# Table of formation energy, volume per atom and density for crystals of four elements

For 8 crystals of four elements, we worked out the formation energy, volume per atom and density. The method was PBE, and the program was VASP. The table shows the values. The mean atomic mass follows from the formula alone. It is not a result of the calculations.

```
crystal      structure  formation energy (eV/atom)  volume per atom (Å³)  mean atomic mass (u)  density (g/cm³)
BaSiSO6          F-43m                     -1.2111                  10.9                    33            4.970
ZrHfGeO6          P3m1                     -2.5820                  10.5                    49            7.681
Hf2Ti2VN5          R3m                     -1.5579                  10.3                    57            9.260
Y4SbClO4          P2/m                     -2.8868                  18.5                    58            5.186
LuScTa2O8          I-4                     -3.2016                  11.6                    59            8.462
Ba2TaCoO6       P4/mmm                     -2.4825                  13.6                    61            7.452
Ga3In3Te5Se         Pm                     -0.2627                  27.8                   106            6.320
Ga3InBi3P          R3m                     -0.0089                  31.5                   123            6.469
```

Ga3InBi3P has the largest volume per atom in the table, at 31.5 Å³. Hf2Ti2VN5 has the smallest volume per atom, at 10.3 Å³. There is a trend in the table. Crystals with a larger volume per atom tend to have a higher mean atomic mass. Compare BaSiSO6 with Hf2Ti2VN5. The volume per atom is larger for BaSiSO6 (10.9 Å³) than for Hf2Ti2VN5 (10.3 Å³). But the mean atomic mass of BaSiSO6 (33 u) is lower than that of Hf2Ti2VN5 (57 u). PBE usually gives volumes slightly larger than measured ones. So the densities are slightly too low.